# Computed maximum shift of a host atom and defect formation energy of point defects in crystals that contain titanium

Calculated values of maximum shift of a host atom and defect formation energy follow for 6 point defects in crystals that contain titanium. Method: PBE. Program: unnamed code.

```
crystal,crystal structure,defect,max. shift of a host atom (Å),defect formation energy (eV)
TiTa3,Fm-3m,"H interstitial, cell of 33 atoms",0.104,-0.452
ZrTi7N4,Amm2,"Ti vacancy (site 2 of 4), cell of 23 atoms",0.127,3.539
Hf2Ti4C3N3,C2,"C vacancy (site 2 of 3), cell of 35 atoms",0.143,0.790
Ti3TaSi4,Pmmm,"Ti vacancy (site 1 of 3), cell of 31 atoms",0.156,1.994
Ti2AlN3,C2/m,"Al vacancy, cell of 35 atoms",0.169,0.645
Ti3WSi3Ge,Pm,"Ge-on-W antisite, cell of 32 atoms",0.298,0.999
```

The maximum shift of a host atom does not follow the defect formation energy in any clear way in this set. The defect formation energy of the Ti vacancy in ZrTi7N4 is the highest in the set (3.539 eV). The defect formation energy of the H interstitial in TiTa3 is the lowest (-0.452 eV).

Each defect is neutral. Its energy counts atoms as exchanged with the pure elements.